The minimum direct gaps shown for the following 12 crystals that contain indium were obtained by calculation, with LDA as the method and ABINIT 10.8.3 as the code. Structural relaxation was done beforehand, with PBEsol. Unlike the other columns, the mean atomic mass is taken from the formula, not calculated.

| crystal | minimum direct gap (eV) | mean atomic mass (u) |
|---|---|---|
| Ga2InB2P5 (I-4m2) | 0.4 | 43.1 |
| GaInP2 (P3m1) | 0.5 | 61.6 |
| Al2InSb3 (P3m1) | 0.5 | 89.0 |
| InAlN2 (P3m1) | 0.7 | 42.5 |
| Ga3InN4 (Pmn2_1) | 1.1 | 47.5 |
| In2O3 (R-3c) | 1.1 | 55.5 |
| Al3InAs4 (P-43m) | 1.2 | 61.9 |
| YAl2InN4 (P3m1) | 1.4 | 39.2 |
| ScAl2InN4 (P3m1) | 1.6 | 33.7 |
| Al2GaInN4 (I-4) | 2.1 | 36.8 |
| InPO4 (P3_121) | 3.1 | 35.0 |
| NaInSi2O6 (C2/c) | 3.7 | 29.0 |

Among these crystals, NaInSi2O6 has the largest minimum direct gap (3.7 eV) and Ga2InB2P5 the smallest (0.4 eV). On the whole, the minimum direct gap and the mean atomic mass move in opposite directions: a larger minimum direct gap mostly goes with a lower mean atomic mass. For Al3InAs4 and Ga2InB2P5, the relation is reversed. The minimum direct gap of Al3InAs4 is larger (1.2 eV against 0.4 eV), but its mean atomic mass is higher (61.9 u against 43.1 u). Taking only the 3 crystals that contain oxygen, the minimum direct gap averages 2.6 eV. The remaining crystals average 1.1 eV.